Calculations with PET-OMat-S in UPET gave the density, maximum zone-centre phonon frequency without LO shift and Young's modulus of 13 crystals that contain germanium, which are listed here.

| crystal | structure | density (g/cm³) | max. phonon at Γ, no LO shift (cm⁻¹) | Young's modulus (GPa) |
|---|---|---|---|---|
| Si14GeSn | P-4m2 | 2.8 | 485 | 135 |
| SiGe4Sn | Imm2 | 4.8 | 351 | 90 |
| Si4GeSn2C5 | Pm | 4.8 | 798 | 244 |
| Ge2SnN4 | Pm | 5.4 | 843 | 142 |
| SiGe5N8 | R-3m | 6.0 | 809 | 418 |
| GeSnPb3 | Cm | 7.1 | 211 | 32 |
| Ti2Ta2Si3Ge | Pmm2 | 8.0 | 413 | 152 |
| CoNi3SiGe | P3m1 | 8.2 | 364 | 153 |
| Co4NiRuGe4 | P4/mmm | 9.2 | 256 | 80 |
| LuCo2GeSn | I4mm | 9.3 | 298 | 125 |
| CoPdGe | P4/nmm | 9.5 | 287 | 128 |
| Pt3RuSiGe3 | Pm | 12.1 | 361 | 159 |
| Ir3Mo3SiGe2 | P-6 | 12.7 | 431 | 232 |

As a rule, though with exceptions, the crystals with a higher Young's modulus also have a higher maximum zone-centre phonon frequency without LO shift. The tendency does not hold for Pt3RuSiGe3 and Si14GeSn. Although Pt3RuSiGe3 has the higher Young's modulus, 159 GPa compared with 135 GPa, its maximum zone-centre phonon frequency without LO shift of 361 cm⁻¹ is lower than the 485 cm⁻¹ of Si14GeSn. Averaged over the 4 crystals that contain cobalt, the maximum zone-centre phonon frequency without LO shift is 301 cm⁻¹, against 522 cm⁻¹ for the rest. It is not clear from such calculations that all of these crystals can be made, and some of them are purely hypothetical.